# Mean nearest-neighbour distance and effective electron mass across crystals that contain barium

Here are 6 crystals that contain barium with their mean nearest-neighbour distance and effective electron mass. These values come from vdW-DF2 calculations run in SIESTA.

| crystal | structure | mean nearest-neighbour distance (Å) | electron mass (mₑ) |
|---|---|---|---|
| BaSrHfTiO6 | Pmm2 | 2.1621 | 0.763 |
| Ba3Ti2SnO9 | Pmm2 | 2.1654 | 0.640 |
| Ba2TaBiO6 | R-3 | 2.2292 | 0.486 |
| BaSrZrHfO6 | Pmmm | 2.2955 | 0.536 |
| Ba3Hf2SnO9 | P4/mmm | 2.3085 | 0.383 |
| Ba3Zr2SnO9 | P4/mmm | 2.3204 | 0.396 |

If you sort by effective electron mass, BaSrHfTiO6 comes out on top with 0.763 mₑ and Ba3Hf2SnO9 at the bottom with 0.383 mₑ. Looking down the columns, crystals with a larger effective electron mass usually show a smaller mean nearest-neighbour distance. BaSrZrHfO6 and Ba2TaBiO6 go against the trend. The effective electron mass is larger for BaSrZrHfO6 (0.536 mₑ versus 0.486 mₑ), but the mean nearest-neighbour distance of BaSrZrHfO6 (2.2955 Å) is larger than that of Ba2TaBiO6 (2.2292 Å). Among the 3 crystals that contain tin, the mean effective electron mass is 0.473 mₑ. The remaining crystals give 0.595 mₑ.